Here are the mean nearest-neighbour distance, density of states near the Fermi level and work function of 12 films with (111) faces that contain aluminium, as obtained from PBEsol calculations with Quantum ESPRESSO 7.5.

| crystal | crystal structure | film | mean nearest-neighbour distance (Å) | DOS within 0.2 eV of the Fermi level (states/eV per atom) | work function (eV) |
|---|---|---|---|---|---|
| AlCo3(111) | Cu3Au type | 4.1 Å | 2.394 | 1.12 | 4.82 |
| Mg3Sc3Al2(111) | – | 10 Å, Mg at the surface | 3.004 | 1.01 | 3.96 |
| Al3Cu(111) | Cu3Au type | 4.5 Å | 2.707 | 0.67 | 4.31 |
| Sc3Zr3Al2(111) | – | 10 Å, Zr at the surface | 2.961 | 1.34 | 4.09 |
| Al(111) | fcc | 14.0 Å | 2.837 | 0.47 | 4.07 |
| Sc3Al2Ni3(111) | – | 10 Å, Ni at the surface | 2.509 | 0.81 | 4.33 |
| Al2Pt(111) | antifluorite | 13.6 Å | 2.519 | 0.45 | 4.23 |
| Zr3Al(111) | Cu3Au type | 10.0 Å | 2.974 | 1.51 | 4.20 |
| Sc3Al(111) | – | 10 Å, Sc at the surface | 3.009 | 1.55 | 3.79 |
| Li2Al3Au3(111) | – | 9 Å, Al at the surface | 2.679 | 0.37 | 4.14 |
| AlPt3(111) | Cu3Au type | 6.7 Å | 2.700 | 0.94 | 5.28 |
| MgScAl2(111) | – | 8 Å, Al at the surface | 3.001 | 0.91 | 3.96 |

There is a tendency for the work function to be smaller where the mean nearest-neighbour distance is larger. Al3Cu(111) has a larger mean nearest-neighbour distance than Li2Al3Au3(111) (2.707 Å vs. 2.679 Å), yet the work function of Al3Cu(111) is larger: 4.31 eV vs. 4.14 eV.

The mean nearest-neighbour distance ranges from 2.394 Å for AlCo3(111) up to 3.009 Å for Sc3Al(111). Al3Cu(111) and AlPt3(111) have nearly the same mean nearest-neighbour distance (2.707 Å and 2.700 Å), but clearly different work functions: 4.31 eV and 5.28 eV.